**Band gaps for a set of crystals that contain zinc**

The table below lists the band gaps of 19 crystals that contain zinc, calculated with mBJ in VASP 6.6.1. Geometries were taken from a previous relaxation with PBE. The column with the mean atomic mass is derived from the formula, not from the calculated results.

| crystal | structure | band gap (eV) | mean atomic mass (u) |
|---|---|---|---|
| Li6ZnO4 | P4_2/nmc | 5.6 | 15.55 |
| Mg3ZnO4 | P-6m2 | 4.3 | 25.29 |
| Zn3SiO5 | P4/nmm | 3.6 | 33.80 |
| MgZn2O3 | Imm2 | 3.2 | 33.84 |
| RbZn2BO3F2 | R32 | 6.4 | 34.78 |
| Mg2ZnCdS4 | I-42m | 3.7 | 44.33 |
| Zn2GaIn3O8 | Cm | 2.4 | 48.07 |
| CaZnCd2O4 | Pm | 2.5 | 49.28 |
| MgZn3SeS3 | Amm2 | 3.3 | 49.45 |
| BaZnNF | P4/nmm | 2.7 | 58.93 |
| Zn2SeS | P6_3mc | 2.9 | 60.45 |
| CdZnS2 | P-4m2 | 2.9 | 60.48 |
| Zn3HgS4 | P3m1 | 2.0 | 65.62 |
| ZnSe | wurtzite | 2.7 | 72.18 |
| ZnSnAsP | I2_12_12_1 | 1.0 | 72.50 |
| Zn3HgSe2S2 | Cm | 2.0 | 77.35 |
| ZnCd3Te2Se2 | P3m1 | 1.4 | 101.97 |
| ZnHgSe2 | P6_3mc | 0.9 | 105.98 |
| ZnCd2Te3 | I-4m2 | 1.8 | 112.17 |

Where a crystal has a larger band gap than another, its mean atomic mass is in most cases lower. Exceptions exist, such as CdZnS2 compared with Zn2GaIn3O8. The band gap of CdZnS2 (2.9 eV) is larger than that of Zn2GaIn3O8 (2.4 eV), but its mean atomic mass (60.48 u) is higher than 48.07 u. When only the 7 crystals that contain oxygen are considered, the mean band gap is 4.0 eV. The rest average 2.3 eV.